Using rMS-RPBEl within VASP 6.6.1, we calculated the effective electron mass, volume per atom and minimum direct gap of 6 crystals that contain oxygen. The results are collected in the table.

```
crystal    structure  electron mass (mₑ)  volume per atom (Å³)  minimum direct gap (eV)
HfGeO4          Cmmm                0.33                  11.2                      1.9
Ba2BiAsO6      Fm-3m                0.29                  15.0                      2.4
Ba2BiSbO6        R-3                0.34                  16.2                      2.7
Sr2SiO4       I4/mmm                0.39                  12.5                      5.0
Ca2SiO4       I4/mmm                0.65                  11.0                      5.6
SiO2        P4_12_12                0.56                  15.8                      6.2
```

With some exceptions, the crystals with a larger minimum direct gap also show a larger effective electron mass. This tendency is not without exceptions. Although Ba2BiAsO6 has the larger minimum direct gap (2.4 eV against 1.9 eV for HfGeO4), its effective electron mass of 0.29 mₑ is smaller than that of HfGeO4, 0.33 mₑ. The largest effective electron mass in the table, 0.65 mₑ, belongs to Ca2SiO4, and the smallest, 0.29 mₑ, to Ba2BiAsO6. Averaged over the 3 crystals that contain silicon, the effective electron mass is 0.53 mₑ. The other crystals average 0.32 mₑ.